This table gives the density of states near the Fermi level and Fermi velocity for 10 crystals that contain manganese. The values come from calculations with r2SCAN, done in VASP 6.6.1. These calculations start from structures relaxed with PBEsol. The mean atomic mass is not a result of the calculations. It follows from the formula.

```
crystal            mean atomic mass (u)  DOS within 0.2 eV of the Fermi level (states/eV per atom)  mean Fermi velocity (×10⁵ m/s)
Mn2Co (Fmmm)                       56.3                                                       1.14                             2.9
VMnSbAs (P3m1)                     75.6                                                       0.56                             3.2
MnFe3 (P-6m2)                      55.6                                                       1.16                             3.3
MnFeCo2 (P4mm)                     57.2                                                       0.73                             3.3
MnFeCoPd (P4mm)                    69.0                                                       0.64                             3.4
MnCrAsP (P3m1)                     53.2                                                       0.49                             3.9
MnFeNi2 (Pmmm)                     57.0                                                       0.62                             4.2
Mn2SbAs (P-6m2)                    76.6                                                       0.49                             4.8
MnCo3 (R-3m)                       57.9                                                       0.58                             4.8
MnRh2Sn (Heusler)                  94.9                                                       0.30                             6.2
```

The table shows an inverse link. A higher Fermi velocity mostly comes with a lower density of states near the Fermi level. The tendency fails for MnFeCoPd and VMnSbAs. Of the two, MnFeCoPd has the higher Fermi velocity, with 3.4 ×10⁵ m/s against 3.2 ×10⁵ m/s. But the density of states near the Fermi level of MnFeCoPd is higher: 0.64 states/eV per atom against 0.56 states/eV per atom. The Fermi velocity of MnRh2Sn is 6.2 ×10⁵ m/s, the highest in the table. The Fermi velocity of Mn2Co is 2.9 ×10⁵ m/s, the lowest.